The table below lists the band gap, effective electron mass and effective hole mass of 10 crystals that contain tellurium, which I calculated with GLLB-SC in GPAW 26.7.0. The geometries come from an earlier relaxation with PBEsol. Unlike the calculated columns, the mean atomic mass needs nothing beyond the formula.

| crystal | structure | mean atomic mass (u) | band gap (eV) | electron mass (mₑ) | hole mass (mₑ) |
|---|---|---|---|---|---|
| Ba3Te2Se | P3m1 | 124.4 | 3.4 | 0.5 | 0.80 |
| ZnCdSiTe4 | Aem2 | 102.3 | 2.4 | 0.7 | 0.34 |
| Cd6Te3SeS2 | Cm | 100.0 | 1.3 | 0.1 | 0.29 |
| ZnBeCd4Te4Se2 | P3m1 | 99.4 | 1.0 | 0.1 | 0.28 |
| Cd3TeSeS | Pmm2 | 96.0 | 1.2 | 0.1 | 0.26 |
| LiInTe2 | I-42d | 94.2 | 2.6 | 0.2 | 0.48 |
| Mg2Cd2Te3Se | Fmm2 | 91.9 | 2.6 | 0.2 | 0.38 |
| Mg5Zn3Cd2Te10 | Pm | 90.9 | 2.4 | 0.2 | 0.40 |
| Mg3PbTe2Se2 | Cm | 86.7 | 3.0 | 0.3 | 0.73 |
| Na2Te | antifluorite | 57.9 | 4.5 | 0.3 | 0.85 |

I find the largest effective hole mass for Na2Te, 0.85 mₑ, and the smallest effective hole mass for Cd3TeSeS, 0.26 mₑ. Effective hole mass and band gap broadly move together. Most crystals with a larger effective hole mass also have a larger band gap. Not every crystal fits. Compared with Cd3TeSeS, ZnBeCd4Te4Se2 has a larger effective hole mass (0.28 mₑ versus 0.26 mₑ) but a smaller band gap (1.0 eV versus 1.2 eV). I split the table into the 6 crystals that contain cadmium and the remainder. The mean effective hole mass is 0.33 mₑ in the first group and 0.71 mₑ in the second.